The density of states near the Fermi level and volume per atom shown here were obtained from rev-vdW-DF2 calculations in VASP for 12 crystals that contain palladium.

```
crystal,structure,DOS within 0.2 eV of the Fermi level (states/eV per atom),volume per atom (Å³)
HfPdTe4,P-3m1,0.33,27.628
Ta2PdSe6,C2/m,0.16,22.181
PdSn4,Ccce,0.33,24.331
Hf2Pd,antifluorite,1.49,21.786
PdSn2,I4/mmm,0.51,21.971
CuPd2Sn,P4/mmm,0.41,15.471
PdS2,CdI2 type,0.33,17.136
Al2Pd,antifluorite,0.39,17.277
Pd2Si,P6_3/mmc,0.48,14.200
PdTeSe,P3m1,0.46,22.160
InAuPd2,P4/mmm,0.18,16.707
PdPtTe4,P2/m,0.46,24.925
```

Of all the crystals in the table, HfPdTe4 had the largest volume per atom (27.628 Å³), and Pd2Si had the smallest volume per atom (14.200 Å³). Across the table, the volume per atom did not follow the density of states near the Fermi level in any clear way.